# Crystals that contain aluminium: densities of states near the Fermi level

Using Quantum ESPRESSO 7.5 and the LDA method, we computed the densities of states near the Fermi level for 10 crystals that contain aluminium, and the table gathers them in one place. These calculations start from structures that had already been relaxed, using PBEsol rather than the method applied here. Unlike the other columns, the mean atomic mass requires no calculation of the crystal. The formula alone fixes it.

```
crystal            mean atomic mass (u)  DOS within 0.2 eV of the Fermi level (states/eV per atom)
TiNbAl2Co4 (Pmm2)                 53.81                                                       0.92
TaAl2Ni (I4/mmm)                  73.40                                                       0.83
ScTaAl2 (Pmn2_1)                  69.97                                                       0.64
AlFeAs2Se6 (R3m)                  70.65                                                       0.59
AlGaW6 (Pm-3)                    149.97                                                       0.40
Al4Ni (I4/mmm)                    33.32                                                       0.34
Al4Cu (I4/mmm)                    34.29                                                       0.34
Al3Pt (R-3m)                      69.01                                                       0.30
AlAu2 (P6_3/mmc)                 140.31                                                       0.23
AlInSbP (R3m)                     73.63                                                       0.08
```

The density of states near the Fermi level ranges from 0.08 states/eV per atom for AlInSbP up to 0.92 states/eV per atom for TiNbAl2Co4. The density of states near the Fermi level does not appear to follow the mean atomic mass in any clear way for this set of crystals. Compare ScTaAl2 and Al3Pt. Their mean atomic mass hardly differs, at 69.97 u and 69.01 u, while their density of states near the Fermi level is clearly apart, at 0.64 states/eV per atom and 0.30 states/eV per atom.